### Current results on volume per atom and Fermi velocity for crystals of space group P4/mmm that contain silicon

The table below lists the volume per atom and Fermi velocity I have calculated so far for 9 crystals of space group P4/mmm that contain silicon, using LDA in VASP.

| crystal | volume per atom (Å³) | mean Fermi velocity (×10⁵ m/s) |
|---|---|---|
| Co2SiGe | 10.92 | 2.83 |
| ZrVSi2 | 16.41 | 2.94 |
| TiIrSi2 | 13.32 | 4.12 |
| CoNiSi2 | 10.46 | 4.22 |
| TiPdSi2 | 13.58 | 4.37 |
| TiNiSi2 | 12.19 | 4.38 |
| TiRuSi2 | 13.09 | 4.62 |
| NiSi | 10.77 | 4.88 |
| Pt2SiGe | 15.01 | 6.73 |

Of the crystals in the table, ZrVSi2 has the largest volume per atom (16.41 Å³) and CoNiSi2 the smallest volume per atom (10.46 Å³). Knowing the Fermi velocity of a crystal here tells me little about its volume per atom.

Volumes from LDA are usually slightly smaller than measured ones, which makes the densities slightly too high.